### Calculated density of states near the Fermi level and maximum shift of a host atom of molybdenum vacancies

What follows are 8 molybdenum vacancies with their density of states near the Fermi level and maximum shift of a host atom. Every value comes from our own PBE calculations in GPAW.

```json
[
  {"crystal": "MoGe2", "crystal structure": "Pnma", "defect": "Mo vacancy, cell of 23 atoms", "DOS within 0.4 eV of the Fermi level (states/eV per atom)": 0.3, "max. shift of a host atom (Å)": 0.28},
  {"crystal": "WMo3C4", "crystal structure": "Pmm2", "defect": "Mo vacancy (site 2 of 2), cell of 31 atoms", "DOS within 0.4 eV of the Fermi level (states/eV per atom)": 0.3, "max. shift of a host atom (Å)": 0.12},
  {"crystal": "MoTe2", "crystal structure": "–", "defect": "Mo vacancy, sheet, cell of 35 atoms", "DOS within 0.4 eV of the Fermi level (states/eV per atom)": 0.4, "max. shift of a host atom (Å)": 0.11},
  {"crystal": "NbAlMoC", "crystal structure": "P-6m2", "defect": "Mo vacancy, cell of 31 atoms", "DOS within 0.4 eV of the Fermi level (states/eV per atom)": 0.4, "max. shift of a host atom (Å)": 0.08},
  {"crystal": "TaWMo5P7", "crystal structure": "P3m1", "defect": "Mo vacancy (site 4 of 5), cell of 41 atoms", "DOS within 0.4 eV of the Fermi level (states/eV per atom)": 0.4, "max. shift of a host atom (Å)": 0.08},
  {"crystal": "ReMo", "crystal structure": "R-3m", "defect": "Mo vacancy, cell of 31 atoms", "DOS within 0.4 eV of the Fermi level (states/eV per atom)": 1.0, "max. shift of a host atom (Å)": 0.06},
  {"crystal": "NbRu6Mo", "crystal structure": "P4/mmm", "defect": "Mo vacancy, +2% biaxial strain in the (001) plane, cell of 31 atoms", "DOS within 0.4 eV of the Fermi level (states/eV per atom)": 1.2, "max. shift of a host atom (Å)": 0.05},
  {"crystal": "Rh3Mo", "crystal structure": "P6_3/mmc", "defect": "Mo vacancy, cell of 23 atoms", "DOS within 0.4 eV of the Fermi level (states/eV per atom)": 0.9, "max. shift of a host atom (Å)": 0.04}
]
```

- The largest maximum shift of a host atom belongs to the Mo vacancy in MoGe2, with 0.28 Å, and the smallest maximum shift of a host atom to the Mo vacancy in Rh3Mo, with 0.04 Å.
- Crystals with a larger maximum shift of a host atom tend to have a lower density of states near the Fermi level, though this is a tendency and not a strict rule.
- An exception to watch for is the Mo vacancy in ReMo. Its maximum shift of a host atom of 0.06 Å is above the 0.04 Å of the Mo vacancy in Rh3Mo, and still its density of states near the Fermi level (1.0 states/eV per atom) is higher than that of the Mo vacancy in Rh3Mo (0.9 states/eV per atom).